# Calculated Young's modulus and bulk modulus of crystals with the rock-salt structure

The values in this table come from rVV10 calculations in VASP and cover the Young's modulus and bulk modulus of 11 crystals with the rock-salt structure. We take the mean atomic mass from the formula, not from the calculations.

| crystal | Young's modulus (GPa) | mean atomic mass (u) | bulk modulus (GPa) |
|---|---|---|---|
| TaC | 504.8 | 96.5 | 311.25 |
| VC | 493.1 | 31.5 | 294.85 |
| TiC | 423.2 | 29.9 | 246.61 |
| HfC | 425.4 | 95.3 | 234.18 |
| ZrC | 380.3 | 51.6 | 216.14 |
| LaN | 172.7 | 76.5 | 122.02 |
| SnO | 73.8 | 67.4 | 94.16 |
| GeSe | 99.9 | 75.8 | 56.19 |
| SnS | 78.8 | 75.4 | 55.80 |
| PbS | 76.9 | 119.6 | 55.12 |
| PbTe | 59.8 | 167.4 | 40.14 |

Ranking the crystals by Young's modulus and by bulk modulus gives broadly similar orders, with a higher Young's modulus usually meaning a higher bulk modulus. The tendency does not hold between SnS and SnO: the Young's modulus is 78.8 GPa for SnS and 73.8 GPa for SnO, but the bulk modulus is 55.80 GPa for SnS and 94.16 GPa for SnO, so SnS has the lower bulk modulus. PbTe marks the lower end of the Young's modulus values with 59.8 GPa, and TaC the upper end with 504.8 GPa. With only one element exchanged down its group, the Young's modulus changes direction along the way: TiC 423.2 GPa, ZrC 380.3 GPa, HfC 425.4 GPa.